### Mean nearest-neighbour distance, Young's modulus and transverse speed of sound across crystals that contain niobium

Table entries give the mean nearest-neighbour distance, Young's modulus and transverse speed of sound for 8 crystals that contain niobium. These values come from PET-OMat-S calculations carried out in UPET 0.3.1.

| crystal | structure | mean nearest-neighbour distance (Å) | Young's modulus (GPa) | transverse speed of sound (km/s) |
|---|---|---|---|---|
| TiNbSi3Ge | C2 | 2.57 | 256.85 | 4.393 |
| NbMoSi | P-62m | 2.58 | 285.17 | 3.815 |
| HfTaNbVO8 | Cmm2 | 2.01 | 222.12 | 3.442 |
| TaNbP4 | Cm | 2.47 | 219.13 | 3.611 |
| Nb3CN2 | I4/mmm | 2.17 | 359.23 | 4.230 |
| TaNbAs2 | Imm2 | 2.63 | 230.29 | 3.022 |
| Hf2TiNbO8 | Cmm2 | 2.04 | 249.74 | 3.666 |
| ZrNb2CN2 | Imm2 | 2.22 | 352.98 | 4.274 |

The mean nearest-neighbour distance does not follow the Young's modulus in any evident way.